This table lists the lattice parameter c and degree of spin polarisation near the Fermi level of 7 crystals of space group R3 that contain oxygen, calculated with PBE in the unnamed code.

```
crystal    c (Å)  degree of spin polarisation (%)
TiAl2BiO6  13.47                              100
TiFe2BiO6  14.36                               24
Al2RuBiO6  13.60                               97
Fe2RuSbO6  14.28                               58
VAl2BiO6   13.51                              100
Fe2RuBiO6  14.25                               53
TiRu2BiO6  15.25                               72
```

For the 3 crystals that contain iron, the degree of spin polarisation near the Fermi level averages 45 %. The other crystals average 92 %. As a tendency, the degree of spin polarisation near the Fermi level is lower for crystals whose lattice parameter c is larger. TiRu2BiO6 and Fe2RuBiO6 run against the tendency: with a lattice parameter c of 15.25 Å against 14.25 Å, TiRu2BiO6 has the larger lattice parameter c, whereas its degree of spin polarisation near the Fermi level, 72 % against 53 %, is higher. Not every crystal listed here has necessarily been made, and calculations of this kind cannot establish whether it can be. Some are known only on paper.